For 15 crystals of space group I-42m that contain oxygen, band gap and mean nearest-neighbour distance were computed at the PBEsol level using Quantum ESPRESSO and are summarized in the table.

<table>
<tr><th>crystal</th><th>band gap (eV)</th><th>mean nearest-neighbour distance (Å)</th></tr>
<tr><td>LiHf2SbO6</td><td>1.8</td><td>2.138</td></tr>
<tr><td>SrZrAl2O6</td><td>2.8</td><td>1.978</td></tr>
<tr><td>RbLaSn2O6</td><td>1.5</td><td>2.180</td></tr>
<tr><td>LaYGa2O6</td><td>3.7</td><td>2.041</td></tr>
<tr><td>Mg3BeO4</td><td>3.9</td><td>1.798</td></tr>
<tr><td>HfTi3O8</td><td>2.5</td><td>1.895</td></tr>
<tr><td>KTi2BiO6</td><td>2.2</td><td>2.073</td></tr>
<tr><td>RbScTa2O6</td><td>0.0</td><td>2.113</td></tr>
<tr><td>GaCd2AgO4</td><td>0.0</td><td>1.999</td></tr>
<tr><td>ZnBe3O4</td><td>4.4</td><td>1.695</td></tr>
<tr><td>Na3VO4</td><td>3.9</td><td>1.939</td></tr>
<tr><td>ZrHf2TiO8</td><td>3.4</td><td>1.975</td></tr>
<tr><td>MgZn3O4</td><td>1.3</td><td>1.969</td></tr>
<tr><td>CaRu2PbO6</td><td>0.0</td><td>2.069</td></tr>
<tr><td>KScNb2O6</td><td>0.0</td><td>2.098</td></tr>
</table>

RbLaSn2O6 has the largest mean nearest-neighbour distance in the table (2.180 Å), and ZnBe3O4 has the smallest mean nearest-neighbour distance (1.695 Å). In most cases the mean nearest-neighbour distance is smaller where the band gap is larger. For LiHf2SbO6 and GaCd2AgO4 the trend does not hold: LiHf2SbO6 has the larger band gap (1.8 eV, 0.0 eV for GaCd2AgO4), and its mean nearest-neighbour distance of 2.138 Å is larger than the 1.999 Å of GaCd2AgO4.